Point defects in crystals that contain tellurium: distance to the site's neighbours and density of states near the Fermi level

Listed are 10 point defects in crystals that contain tellurium and their distance to the site's neighbours and density of states near the Fermi level. The calculations used PBEsol and were carried out in GPAW.

| crystal | crystal structure | defect | mean distance to neighbours (Å) | DOS within 0.4 eV of the Fermi level (states/eV per atom) |
|---|---|---|---|---|
| LiGaTe2 | R3m | Sn-doped, cell of 28 atoms | 2.931 | 0.15 |
| CdPbTe2 | R-3m | 14.3% Al | 2.896 | 0.18 |
| ZrHf2Te3Se3 | – | 16.7% As, sheet | 2.624 | 0.21 |
| PdPtTe2 | Pmmm | 25% Ag | 2.711 | 0.26 |
| WMoTe4 | – | 4.17% P, sheet | 2.435 | 0.27 |
| In2GeTe4 | – | As-doped, sheet, cell of 28 atoms | 2.625 | 0.32 |
| SnTeSe | – | 8.33% I, sheet | 3.154 | 0.34 |
| GaGeSbTe4 | – | Sn-doped, sheet, cell of 28 atoms | 2.900 | 0.41 |
| FeTe2 | Pnnm | 12.5% Co | 2.540 | 0.46 |
| Sb2Te3 | Immm | 16.7% Bi | 3.136 | 0.55 |

Among these crystals, SnTeSe with 8.33% I has the largest distance to the site's neighbours (3.154 Å) and WMoTe4 with 4.17% P the smallest distance to the site's neighbours (2.435 Å). The density of states near the Fermi level does not follow the distance to the site's neighbours in any consistent way here. The distance to the site's neighbours of CdPbTe2 with 14.3% Al is 2.896 Å, close to the 2.900 Å of Sn-doped GaGeSbTe4. The density of states near the Fermi level, however, is 0.18 states/eV per atom for CdPbTe2 with 14.3% Al and 0.41 states/eV per atom for Sn-doped GaGeSbTe4.